Computed density and maximum atomic spin moment of selected crystals of space group Cm that contain oxygen

Listed are 12 crystals of space group Cm that contain oxygen with their density and maximum atomic spin moment, as calculated by r2SCAN in the unnamed plane-wave code.

| crystal | density (g/cm³) | max. spin moment of an atom (μB) |
|---|---|---|
| Zn5CuO6 | 5.73 | 0.6 |
| HfTiV2O8 | 5.28 | 0.8 |
| NbV3O8 | 4.30 | 1.2 |
| TaV2MoO8 | 5.54 | 1.5 |
| TiNb2VO8 | 4.48 | 1.5 |
| Ta2VMoO8 | 6.75 | 1.7 |
| MgCoHg2O4 | 8.05 | 2.4 |
| Zn5CoO6 | 5.64 | 2.4 |
| Li4Co3OF8 | 4.13 | 2.6 |
| Zn5FeO6 | 5.56 | 3.3 |
| Li4Nb3Mn3Te2O16 | 4.72 | 4.1 |
| Gd3GaO6 | 7.05 | 6.9 |

The density and the maximum atomic spin moment do not appear to be related in any clear way here. For MgCoHg2O4, a density of 8.05 g/cm³ is obtained, the highest in the table. The lowest, 4.13 g/cm³, is obtained for Li4Co3OF8. A mean density of 4.50 g/cm³ is obtained for the 3 crystals that contain niobium, compared with 5.97 g/cm³ for the rest.